## Work function and surface energy of films with (100) faces

Below are the work function and surface energy for 10 films with (100) faces. I computed every value with PBEsol in ABINIT.

<table>
<tr><th>crystal</th><th>crystal structure</th><th>film</th><th>work function (eV)</th><th>surface energy (J/m²)</th></tr>
<tr><td>Li4Mg(100)</td><td>C2/m</td><td>20.5 Å</td><td>3.079</td><td>0.6</td></tr>
<tr><td>TiSi(100)</td><td>Cmmm</td><td>9.0 Å</td><td>3.945</td><td>1.8</td></tr>
<tr><td>InBi(100)</td><td>P4/nmm</td><td>9.8 Å</td><td>4.023</td><td>0.5</td></tr>
<tr><td>W2Mo5(100)</td><td>C2/m</td><td>4.7 Å</td><td>4.137</td><td>3.7</td></tr>
<tr><td>Ti2SiC(100)</td><td>Imm2</td><td>8.8 Å</td><td>4.142</td><td>2.3</td></tr>
<tr><td>Al4Ag3(100)</td><td>C2/m</td><td>11.4 Å</td><td>4.174</td><td>1.1</td></tr>
<tr><td>WMo2(100)</td><td>Fmmm</td><td>7.8 Å</td><td>4.178</td><td>3.9</td></tr>
<tr><td>PtSi(100)</td><td>Pnma</td><td>11.2 Å</td><td>5.054</td><td>1.8</td></tr>
<tr><td>OsB2(100)</td><td>Pmmn</td><td>4.3 Å</td><td>5.115</td><td>3.1</td></tr>
<tr><td>TeSe(100)</td><td>C2</td><td>11.1 Å</td><td>5.236</td><td>0.4</td></tr>
</table>

I find no clear relation between the surface energy and the work function in this table. I get the smallest work function for Li4Mg(100) (3.079 eV) and the largest work function for TeSe(100) (5.236 eV).